### Results for point defects in crystals that contain tantalum: change in volume per atom and density of states near the Fermi level

The change in volume per atom and density of states near the Fermi level shown here for 11 point defects in crystals that contain tantalum come from PBEsol calculations run in VASP.

```json
[
  {"crystal": "TaVO4", "crystal structure": "Cmmm", "defect": "25% Cl", "change in volume (%)": 18.94, "DOS within 0.4 eV of the Fermi level (states/eV per atom)": 0.436},
  {"crystal": "TaNb2N3", "crystal structure": "P2_1/m", "defect": "16.7% F", "change in volume (%)": 7.23, "DOS within 0.4 eV of the Fermi level (states/eV per atom)": 0.426},
  {"crystal": "TiTa5C6", "crystal structure": "Cmmm", "defect": "8.33% Ge", "change in volume (%)": 5.12, "DOS within 0.4 eV of the Fermi level (states/eV per atom)": 0.313},
  {"crystal": "TaNb4N5", "crystal structure": "P-6m2", "defect": "8.33% Bi", "change in volume (%)": 2.61, "DOS within 0.4 eV of the Fermi level (states/eV per atom)": 0.200},
  {"crystal": "Ta2W4CN5", "crystal structure": "Cm", "defect": "20% O", "change in volume (%)": 2.35, "DOS within 0.4 eV of the Fermi level (states/eV per atom)": 0.331},
  {"crystal": "TaSi2", "crystal structure": "P6_222", "defect": "In-doped, cell of 27 atoms", "change in volume (%)": 2.31, "DOS within 0.4 eV of the Fermi level (states/eV per atom)": 0.298},
  {"crystal": "TiTaSi4", "crystal structure": "F222", "defect": "25% Zr", "change in volume (%)": 1.63, "DOS within 0.4 eV of the Fermi level (states/eV per atom)": 0.264},
  {"crystal": "TaNbRu2", "crystal structure": "P4/mmm", "defect": "25% W, −0.8% biaxial strain in the (001) plane", "change in volume (%)": 0.42, "DOS within 0.4 eV of the Fermi level (states/eV per atom)": 0.852},
  {"crystal": "Ta2Nb2AsP3", "crystal structure": "Pmm2", "defect": "8.33% Si", "change in volume (%)": 0.39, "DOS within 0.4 eV of the Fermi level (states/eV per atom)": 0.257},
  {"crystal": "TaNb2Al12Mo", "crystal structure": "Pmmm", "defect": "8.33% Ge", "change in volume (%)": -0.08, "DOS within 0.4 eV of the Fermi level (states/eV per atom)": 0.403},
  {"crystal": "TaNb5As3P3", "crystal structure": "Cm", "defect": "16.7% Si", "change in volume (%)": -0.34, "DOS within 0.4 eV of the Fermi level (states/eV per atom)": 0.301}
]
```

The highest density of states near the Fermi level in the table belongs to TaNbRu2 with 25% W, at 0.852 states/eV per atom, and the lowest density of states near the Fermi level belongs to TaNb4N5 with 8.33% Bi, at 0.200 states/eV per atom. Knowing the change in volume per atom of a crystal here doesn't tell you much about its density of states near the Fermi level.